The table below lists the band gap and mean nearest-neighbour distance of 12 crystals that contain chlorine. All values were calculated with r2SCAN+rVV10 using the unnamed plane-wave code.

| crystal | band gap (eV) | mean nearest-neighbour distance (Å) |
|---|---|---|
| Ca5Br8Cl2 (P4/n) | 4.82 | 2.908 |
| CdBiClO2 (Cmcm) | 2.12 | 2.426 |
| RbKAl2Cl8 (Cmmm) | 4.44 | 2.506 |
| Th2BrN2Cl (P2_1/m) | 2.79 | 2.636 |
| Ba5Br8Cl2 (P4/n) | 4.80 | 3.207 |
| MnCl3 (P3_212) | 0.41 | 2.288 |
| CaMgCl4 (P2/m) | 5.58 | 2.556 |
| Cs3TlSn2Cl12 (P-4m2) | 3.00 | 2.700 |
| CaCl2 (CdI2 type) | 5.75 | 2.739 |
| ScCl3 (R-3) | 4.09 | 2.487 |
| AgBiPCl (Pmn2_1) | 0.76 | 2.552 |
| Sr5Br8Cl2 (P4/n) | 5.14 | 3.052 |

- The band gap of CaCl2, 5.75 eV, is the largest in the table, while that of MnCl3, 0.41 eV, is the smallest.
- If we compare the mean nearest-neighbour distance with the band gap, we see a general tendency for a larger mean nearest-neighbour distance to come with a larger band gap.
- We should not read too much into this tendency. For Th2BrN2Cl the mean nearest-neighbour distance is 2.636 Å and for RbKAl2Cl8 it is 2.506 Å, so Th2BrN2Cl has the larger mean nearest-neighbour distance. Its band gap, however, is smaller, at 2.79 eV against 4.44 eV.
- A further exception is Ba5Br8Cl2 compared with CaMgCl4: its mean nearest-neighbour distance is larger (3.207 Å against 2.556 Å), yet its band gap is smaller (4.80 eV against 5.58 eV).
- CaMgCl4 and AgBiPCl have nearly the same mean nearest-neighbour distance (2.556 Å and 2.552 Å), but clearly different band gaps: 5.58 eV and 0.76 eV.
- On average, the band gap is 5.38 eV for the 3 crystals that contain calcium and 3.06 eV for the rest.